The table lists the density and volume per atom of 10 crystals of space group Fm-3m, calculated with PBE in the unnamed plane-wave code.

```
crystal	density (g/cm³)	volume per atom (Å³)
Na3H8	0.7	17.3
Be2C	2.5	6.8
Ba2CaVC6N6	2.5	21.8
Be7Br	2.8	10.5
NaBe6Hg	4.9	11.8
Sr2AlBO6	5.0	10.2
Cs2AgBiF6	5.3	21.7
InAs3	6.8	20.8
Cd7W	9.8	20.6
Cu3Hg	11.3	14.4
```

Sorting by the volume per atom did not bring the density into any clear order here. The density equals the mean atomic mass divided by the volume per atom. With mass in u and volume in Å³, multiplying by 1.6605 gave g/cm³. The density was highest for Cu3Hg, with 11.3 g/cm³, and lowest for Na3H8, with 0.7 g/cm³.